I ran MS2 calculations in GPAW 26.7.0 for 8 crystals that contain oxygen, and the table gives the band gaps that came out of them. The crystal structures used here had already been relaxed with PBE. The mean atomic mass is given by the formula and does not depend on the calculations.

```
crystal,structure,band gap (eV),mean atomic mass (u)
SnO2,I4_1/amd,1.65,50
PbTiO3,cubic perovskite,1.88,61
GeO2,fluorite,0.00,35
HfTiO4,I4_1/a,3.58,48
TiGe2SnO6,R3m,1.69,41
Ba2TiNbO6,Fm-3m,0.00,51
LaYO3,P3m1,4.27,55
LiAlSi2O6,C2/c,5.83,19
```

In this table I see no clear relation between the band gap and the mean atomic mass.